**Computed elastic constant C33 and Debye temperature of crystals that contain tantalum**

Here we have 17 crystals that contain tantalum, and for each of them the elastic constant C33 and Debye temperature as calculated with PET-OMAD-S. The calculations were run in UPET.

```
crystal,C33 (GPa),elastic Debye temperature (K)
TaNbVN3 (P3m1),734.8,692.7
Ti2TaC2N (P-3m1),461.7,679.7
TaVCN (P31m),702.7,628.8
TaNb2C3 (P-3m1),416.6,556.0
Ta5NbN6 (P-6),622.5,536.8
ZrTa2C3 (I4/mmm),626.7,534.5
HfTaC2 (R-3m),445.8,513.3
TaAl3 (I4/mmm),269.3,454.4
TaRh2Ir (P4/mmm),459.5,435.0
TaNbIr6 (P-6m2),641.8,396.3
TaAl7Rh3W (P312),287.3,391.0
TaNbC2 (R3m),321.6,373.8
TaAl2Ru (I4/mmm),276.3,336.2
TaW3 (R-3m),394.2,302.8
Ta2Co (I4/mcm),306.4,288.6
Ta2PtW (P4/mmm),310.5,264.6
Ta5W4Mo (P4/mmm),312.7,241.2
```

No crystal in the table exceeds TaNbVN3 in Debye temperature, which reaches 692.7 K there, and none falls below Ta5W4Mo, at 241.2 K. The elastic constant C33 and the Debye temperature tend to move together. A higher elastic constant C33 usually comes with a higher Debye temperature, but not in every case.

TaNbIr6 does not fit this tendency: its elastic constant C33 is higher than that of TaNb2C3 (641.8 GPa against 416.6 GPa), yet its Debye temperature is lower (396.3 K against 556.0 K). Grouping by whether they contain nitrogen, we find a mean Debye temperature of 634.5 K for the 4 that do and 391.4 K for those that do not.